Listed below are 19 point defects in crystals that contain oxygen with their maximum shift of a host atom and gap between filled and empty levels. All values were computed with r2SCAN using the unnamed code.

| crystal | crystal structure | defect | max. shift of a host atom (Å) | gap between filled and empty levels (eV) |
|---|---|---|---|---|
| Cd3Cu2Sn3O8 | C2 | Sn vacancy (site 1 of 2), cell of 31 atoms | 1.75 | 0.512 |
| Mg2ZnCdO4 | P3m1 | Zn interstitial, cell of 33 atoms | 1.23 | 0.691 |
| Ba3In2SeO5 | P4/mmm | Ba interstitial, cell of 34 atoms | 1.16 | 0.299 |
| MgNiO3 | R-3 | O interstitial, cell of 41 atoms | 0.76 | 1.481 |
| Cd2SiGeO6 | R3 | H interstitial, cell of 41 atoms | 0.73 | 0.000 |
| MgSnO2 | P2_1/m | Sn vacancy, cell of 31 atoms | 0.63 | 0.781 |
| HfTi3O8 | Immm | Ti vacancy (site 1 of 2), cell of 35 atoms | 0.58 | 0.000 |
| ThTi2O6 | C2/c | Th interstitial, cell of 37 atoms | 0.51 | 0.341 |
| BiFeO3 | R3c | Bi vacancy, cell of 29 atoms | 0.35 | 0.000 |
| WO3 | P2_1/c | O vacancy (site 6 of 6), cell of 31 atoms | 0.24 | 0.000 |
| Ga3InO6 | Cm | O vacancy (site 1 of 6), cell of 29 atoms | 0.23 | 2.379 |
| Lu4NbAlO10 | Cc | O vacancy (site 4 of 10), cell of 31 atoms | 0.23 | 1.040 |
| Lu2Si2O7 | P4_12_12 | O vacancy (site 2 of 4), cell of 43 atoms | 0.22 | 3.380 |
| Sc2GaInO6 | R3 | Ga-on-In antisite, cell of 40 atoms | 0.19 | 3.943 |
| ZrHfGe2O8 | I-4 | Ge vacancy (site 1 of 2), cell of 23 atoms | 0.14 | 1.191 |
| TaNbP2O10 | P4mm | O vacancy (site 3 of 4), cell of 27 atoms | 0.14 | 0.000 |
| MgCo2O4 | spinel | O vacancy, cell of 27 atoms | 0.12 | 1.460 |
| ZrTiGe2O8 | Immm | Ti-on-Zr antisite, cell of 48 atoms | 0.12 | 1.826 |
| ZnH2O2 | – | H vacancy, sheet, cell of 34 atoms | 0.11 | 0.000 |

The 3 crystals that contain indium have a mean gap between filled and empty levels of 2.207 eV, the remaining ones 0.794 eV. The data show no systematic dependence of maximum shift of a host atom on gap between filled and empty levels.